Crystals that contain oxygen: formation energy and minimum direct gap

The calculations used r2SCAN+D3(BJ)-ATM in the unnamed code and cover 10 crystals that contain oxygen. For each, the table gives the formation energy and minimum direct gap.

| crystal | structure | formation energy (eV/atom) | minimum direct gap (eV) |
|---|---|---|---|
| H6C8O | P2_1 | -0.1363 | 3.0 |
| GaInO3 | R32 | -1.9385 | 2.6 |
| LiTaTeO6 | Imma | -2.0061 | 3.7 |
| WMoO4 | P-6m2 | -2.0517 | 1.5 |
| CaAlNO | Pmc2_1 | -2.2584 | 2.8 |
| TiZnO3 | R-3 | -2.6782 | 3.5 |
| Al2SiGeO7 | Cm | -2.7959 | 4.6 |
| KNbO3 | R3m | -2.8088 | 3.6 |
| ThSiO4 | I4_1/amd | -3.6544 | 5.7 |
| LaYO3 | P-3m1 | -3.7659 | 4.4 |

The highest formation energy in the table belongs to H6C8O, at -0.1363 eV/atom, and the lowest formation energy to LaYO3, at -3.7659 eV/atom. Crystals with a larger minimum direct gap tend to have a lower formation energy. A departure from this pattern appears for H6C8O and WMoO4. The minimum direct gap is larger for H6C8O (3.0 eV) than for WMoO4 (1.5 eV), yet the formation energy is higher for H6C8O (-0.1363 eV/atom) than for WMoO4 (-2.0517 eV/atom).